**Computed band gap and density of crystals that contain oxygen**

Calculations with r2SCAN in the unnamed plane-wave code yield the band gap and density for 10 crystals that contain oxygen. These values make up the table. Calculations of this kind do not show whether all of these crystals can be made. Some of them exist only on paper.

| crystal | structure | band gap (eV) | density (g/cm³) |
|---|---|---|---|
| WMoO4 | P-42_1m | 0.00 | 8.57 |
| Li2V2MnFeO8 | C2/m | 0.61 | 3.84 |
| LiVMnO4 | Cmcm | 1.33 | 3.76 |
| Mg4Cd3O7 | C2/m | 1.64 | 5.85 |
| Ce3SnO8 | C2/m | 2.00 | 7.19 |
| TiSnO4 | Cmmm | 2.21 | 5.67 |
| HfTiSiGeO8 | Pm | 2.30 | 6.31 |
| ZrHfTi2O8 | Pmm2 | 2.70 | 6.49 |
| LiNb2HO6 | R3 | 3.49 | 4.96 |
| YMgScO4 | Aem2 | 4.16 | 4.47 |

Sorting the crystals by band gap leaves their densities without a recognizable pattern. The density is highest for WMoO4 (8.57 g/cm³). It is lowest for LiVMnO4 (3.76 g/cm³).